# Calculated mean nearest-neighbour distance, minimum optical phonon frequency and formation energy of crystals of four elements

For this exercise we take 10 crystals of four elements and tabulate their mean nearest-neighbour distance, minimum optical phonon frequency and formation energy. Every value was calculated with PBE, using the unnamed plane-wave code.

| crystal | mean nearest-neighbour distance (Å) | min. optical phonon at Γ (cm⁻¹) | formation energy (eV/atom) |
|---|---|---|---|
| YSc2AlN4 (R3m) | 2.2346 | 116.39 | -1.549 |
| Zr2HfNb2N5 (R3m) | 2.2442 | 92.81 | -1.419 |
| ScGaIn2N4 (Cm) | 2.0546 | 91.31 | -0.417 |
| Sc2Pd3Ru3C2 (P-4m2) | 2.2270 | 67.18 | -0.272 |
| GaInSbAs (P222_1) | 2.6253 | 43.23 | -0.178 |
| Hg6TeSe4S (P3m1) | 2.6955 | 15.20 | -0.178 |
| KBa3Ru2O9 (P6_3/mmc) | 2.1427 | -62.92 | -1.829 |
| Ca2TaAlO6 (P4/mmm) | 2.0532 | -70.74 | -2.977 |
| InSbTeS2 (Imm2) | 2.5886 | -139.38 | -0.152 |
| Sr6CSN2 (P4/mmm) | 2.7090 | -159.29 | -0.315 |

At one end of the range of mean nearest-neighbour distances stands Sr6CSN2, with 2.7090 Å. At the other end is Ca2TaAlO6, with 2.0532 Å. As a general tendency, where the mean nearest-neighbour distance is larger, the formation energy is higher too. This does not hold for every pair. Although the mean nearest-neighbour distance of Sr6CSN2 (2.7090 Å) is larger than that of InSbTeS2 (2.5886 Å), the formation energy of Sr6CSN2 is lower: -0.315 eV/atom against -0.152 eV/atom. Comparing YSc2AlN4 with ScGaIn2N4 gives another exception. Although YSc2AlN4 has the larger mean nearest-neighbour distance, at 2.2346 Å against 2.0546 Å, its formation energy of -1.549 eV/atom is lower than the -0.417 eV/atom found for ScGaIn2N4.

In the table, a negative phonon frequency stands for an imaginary one. An imaginary frequency tells us that the structure is not stable in this form.